The Poisson's ratio and transverse speed of sound of crystals that contain aluminium, as calculated

The following table holds calculated values of the Poisson's ratio and transverse speed of sound for 8 crystals that contain aluminium. The calculations were done with r2SCAN in VASP 6.6.1.

| crystal | structure | Poisson's ratio | transverse speed of sound (km/s) |
|---|---|---|---|
| TiAl2O5 | Cmcm | 0.2791 | 5.34 |
| Al6Sb5As | P-62m | 0.3582 | 2.04 |
| V6AlSn | Pm-3 | 0.3560 | 2.90 |
| AlAg | R-3m | 0.3729 | 2.05 |
| Ti3AlC | Pm-3m | 0.2301 | 5.05 |
| Al3GaO6 | R3 | 0.2538 | 5.64 |
| Ba2NbAlO6 | Fm-3m | 0.2497 | 4.05 |
| AlCd2AgSe4 | I-42m | 0.3626 | 1.78 |

Where the Poisson's ratio is higher, the transverse speed of sound is mostly lower. This does not hold for TiAl2O5 and Ba2NbAlO6. The Poisson's ratio of TiAl2O5 is higher (0.2791 against 0.2497), but its transverse speed of sound is higher, at 5.34 km/s against 4.05 km/s. Likewise, Al3GaO6 does not follow the tendency when set beside Ti3AlC. At 0.2538, its Poisson's ratio is higher than the 0.2301 of Ti3AlC, while its transverse speed of sound (5.64 km/s) is higher than that of Ti3AlC (5.05 km/s).